## Results for crystals of three elements: longitudinal speed of sound and elastic constant C12

Calculations with PET-OMat-S in UPET were carried out for 12 crystals of three elements. The table gives the resulting longitudinal speed of sound and elastic constant C12.

| crystal | longitudinal speed of sound (km/s) | C12 (GPa) |
|---|---|---|
| LiGaTe2 (I-42d) | 3.202 | 18.69 |
| MgBe3Te4 (P-43m) | 4.229 | 35.08 |
| HfZn2Ga (P4/mmm) | 4.295 | 85.47 |
| Co5Ni2Pt3 (P4/mmm) | 4.402 | 7.27 |
| Li2ZnGe (F-43m) | 4.702 | 38.74 |
| CoCu4O5 (P3m1) | 5.293 | 119.36 |
| Zr2NCl (P-6m2) | 5.942 | 90.55 |
| CrNiP2 (P-3m1) | 6.672 | 128.21 |
| ReMoO6 (P4mm) | 6.991 | 210.18 |
| ZrTaC2 (R-3m) | 7.063 | 133.07 |
| Ti6SeS5 (P-6m2) | 7.394 | 59.10 |
| Sc4GaN5 (R-3m) | 8.481 | 121.23 |

The highest longitudinal speed of sound in the table belongs to Sc4GaN5 (8.481 km/s), the lowest to LiGaTe2 (3.202 km/s). In general, the longitudinal speed of sound is higher where the elastic constant C12 is higher, with some exceptions. The tendency does not hold for CoCu4O5 and Ti6SeS5: with 119.36 GPa the elastic constant C12 of CoCu4O5 is higher than the 59.10 GPa of Ti6SeS5, while the longitudinal speed of sound of CoCu4O5, 5.293 km/s, is lower than that of Ti6SeS5, 7.394 km/s. Although the elastic constant C12 is almost identical for CoCu4O5 (119.36 GPa) and Sc4GaN5 (121.23 GPa), the longitudinal speed of sound is 5.293 km/s for the former and 8.481 km/s for the latter.